For 9 crystals of space group Pnma, the volume per atom, band gap and formation energy were calculated with r2SCAN+rVV10 using the unnamed code. The results are given below.

| crystal | volume per atom (Å³) | band gap (eV) | formation energy (eV/atom) |
|---|---|---|---|
| SnSO4 | 13.80 | 4.47 | -1.536 |
| HfO2 | 9.82 | 3.92 | -3.775 |
| SnTeO4 | 16.81 | 1.99 | -1.001 |
| Sb2Se3 | 27.79 | 1.10 | -0.289 |
| As2Se3 | 24.84 | 0.88 | -0.103 |
| Te2C | 33.97 | 0.77 | 1.138 |
| Sc2Se3 | 20.98 | 0.44 | -1.879 |
| ZrRuP | 15.15 | 0.00 | -1.243 |
| NiSi | 11.81 | 0.00 | -0.489 |

As a rule, though with exceptions, the crystals with a larger volume per atom also have a higher formation energy. The tendency does not hold for Sc2Se3 and NiSi. Although Sc2Se3 has the larger volume per atom, 20.98 Å³ compared with 11.81 Å³, its formation energy of -1.879 eV/atom is lower than the -0.489 eV/atom of NiSi. The highest formation energy in the table belongs to Te2C, at 1.138 eV/atom. The lowest formation energy belongs to HfO2, at -3.775 eV/atom.